Calculated density of states near the Fermi level and work function are given here for 14 films with (001) faces that contain silicon. The method is r2SCAN, and the program is the unnamed code.

| crystal | crystal structure | film | DOS within 0.2 eV of the Fermi level (states/eV per atom) | work function (eV) |
|---|---|---|---|---|
| TiSi(001) | Pnma | 10.0 Å | 0.770 | 4.1 |
| Y4Ni3Si(001) | – | 11 Å, Si at the surface | 0.746 | 3.2 |
| TiSi2(001) | Fddd | 4.3 Å | 0.673 | 3.9 |
| ZrSi(001) | Pnma | 10.6 Å | 0.634 | 3.9 |
| Zr3Hf4TiSi8(001) | – | 12 Å, Ti at the surface | 0.553 | 3.4 |
| ZrHfSi2(001) | – | 12 Å, Zr at the surface | 0.538 | 3.1 |
| Ti3V2Si10(001) | – | 11 Å, V at the surface | 0.521 | 4.1 |
| W2MoSi6(001) | C2/m | 4.5 Å | 0.507 | 4.7 |
| TiMo2Si6(001) | C222 | 19.5 Å | 0.382 | 4.3 |
| CoNiSi4(001) | C2/m | 12.9 Å | 0.342 | 5.1 |
| CoNi3Si4(001) | – | 11 Å, Co at the surface | 0.336 | 4.6 |
| Ni4PtSi5(001) | – | 14 Å, Pt at the surface | 0.305 | 4.8 |
| Ni2SiGe(001) | P2_1 | 9.2 Å | 0.280 | 4.6 |
| CoNi4Si5(001) | – | 14 Å, Co at the surface | 0.273 | 4.6 |

At 0.770 states/eV per atom, TiSi(001) has the highest density of states near the Fermi level in the table. At the other end stands CoNi4Si5(001), with 0.273 states/eV per atom. Where the work function is larger, the density of states near the Fermi level is usually lower. The tendency fails for TiSi(001) and ZrHfSi2(001). The work function is 4.1 eV for TiSi(001) and 3.1 eV for ZrHfSi2(001). The density of states near the Fermi level is 0.770 states/eV per atom for TiSi(001) and 0.538 states/eV per atom for ZrHfSi2(001), so that of TiSi(001) is higher.